Calculations with PBEsol in VASP 6.6.1 gave density of states near the Fermi level and substitution energy for 12 indium-doped crystals that contain germanium. The results are listed below.

| crystal | crystal structure | defect | DOS within 0.4 eV of the Fermi level (states/eV per atom) | substitution energy (eV) |
|---|---|---|---|---|
| Si5Ge5SnC | Pm | In-doped, cell of 24 atoms | 0.125 | -0.693 |
| Cu2GeS3 | Imm2 | In-doped, cell of 30 atoms | 0.237 | -0.486 |
| GeSn2C | R3m | In-doped, cell of 28 atoms | 0.179 | -0.421 |
| Zn3Pt3Ge2 | Pm | In-doped, cell of 32 atoms | 0.308 | 0.028 |
| Ge3Sn2 | Cm | In-doped, cell of 30 atoms | 0.136 | 0.445 |
| NiPt3Si3Ge | Pm | In-doped, cell of 32 atoms | 0.267 | 0.602 |
| Ge | diamond | In-doped, cell of 32 atoms | 0.111 | 0.673 |
| Ni2Ge | P6_3/mmc | In-doped, cell of 36 atoms | 0.568 | 0.836 |
| Ti3GeC2 | P6_3/mmc | In-doped, cell of 48 atoms | 0.297 | 0.842 |
| Ge7C | P3m1 | In-doped, cell of 32 atoms | 0.165 | 1.023 |
| CaBe2Ge2 | P4/nmm | In-doped, cell of 30 atoms | 0.182 | 1.170 |
| W3Si5Ge | Cm | In-doped, cell of 27 atoms | 0.192 | 2.324 |

In this table, the substitution energy does not follow the density of states near the Fermi level in any clear way. In-doped GeSn2C and In-doped CaBe2Ge2 almost match in density of states near the Fermi level (0.179 states/eV per atom, 0.182 states/eV per atom). In substitution energy they differ clearly (-0.421 eV, 1.170 eV).